### Calculated formation energy, volume per atom and density for crystals that contain indium

The table below lists 11 crystals that contain indium with their formation energy, volume per atom and density. All of these values come from PBE+rVV10L calculations run in VASP 6.6.1.

```
crystal           formation energy (eV/atom)  volume per atom (Å³)  density (g/cm³)
In2SbAs (R3m)                          -0.11                 32.46              5.5
Ga3InTe4 (P3m1)                        -0.30                 32.29              5.4
InBi (Pmmn)                             0.01                 30.04              8.9
Ga3InSe4 (P3m1)                        -0.53                 26.58              5.0
InSe (NiAs type)                       -0.42                 25.65              6.3
InAs (Immm)                            -0.05                 23.41              6.7
InP (rock salt)                        -0.01                 20.93              5.8
Y3InN4 (Pm-3m)                         -1.30                 14.30              6.4
InN (rock salt)                         0.20                 12.91              8.3
Sc4AlInN6 (Cmmm)                       -1.43                 11.29              5.0
Al3InN4 (Pm-3m)                        -0.68                  9.78              5.3
```

The formation energy is highest for InN (0.20 eV/atom) and lowest for Sc4AlInN6 (-1.43 eV/atom). As a rough pattern, crystals with a higher formation energy also tend to have a higher density, though not every pair follows it. Ga3InTe4 and Y3InN4 go against the trend. Ga3InTe4 has the higher formation energy of the two (-0.30 eV/atom versus -1.30 eV/atom), but its density of 5.4 g/cm³ is lower than the 6.4 g/cm³ we get for Y3InN4.